Fermi velocity and maximum atomic spin moment of crystals that contain titanium

GPAW 26.7.0 calculations at the PBEsol level supplied the Fermi velocity and maximum atomic spin moment of the 8 crystals that contain titanium collected here. Before these calculations, the crystal structures were relaxed with PBE. The mean atomic mass is not a calculated result. It follows directly from the chemical formula.

\begin{tabular}{lrrr}
\hline
crystal & mean Fermi velocity (×10⁵ m/s) & mean atomic mass (u) & max. spin moment of an atom (μB) \\
\hline
Ti2CoCu (P4/mmm) & 2.274 & 55 & 0.600 \\
TiPdPt2 (P4mm) & 3.827 & 136 & 0.030 \\
TiFe2Pd (P4mm) & 2.477 & 66 & 2.789 \\
TiCoRuW (P4mm) & 3.227 & 98 & 0.689 \\
TiCoCu2 (Pmmm) & 3.134 & 58 & 0.568 \\
TiCo2Sn (Heusler) & 3.058 & 71 & 1.027 \\
TiCu (Pmma) & 2.333 & 56 & 0.000 \\
TiCu (CsCl type) & 2.636 & 56 & 0.450 \\
\hline
\end{tabular}

Of all the crystals listed, TiPdPt2 has the highest Fermi velocity (3.827 ×10⁵ m/s) and Ti2CoCu the lowest Fermi velocity (2.274 ×10⁵ m/s). Crystals with a higher Fermi velocity tend to have a higher mean atomic mass as well. The rule does not hold for every pair. TiCoCu2 has a higher Fermi velocity than TiFe2Pd (3.134 ×10⁵ m/s against 2.477 ×10⁵ m/s), yet a lower mean atomic mass (58 u against 66 u). Splitting the table helps: the 4 entries that contain copper average 2.594 ×10⁵ m/s in Fermi velocity, the remaining ones 3.147 ×10⁵ m/s.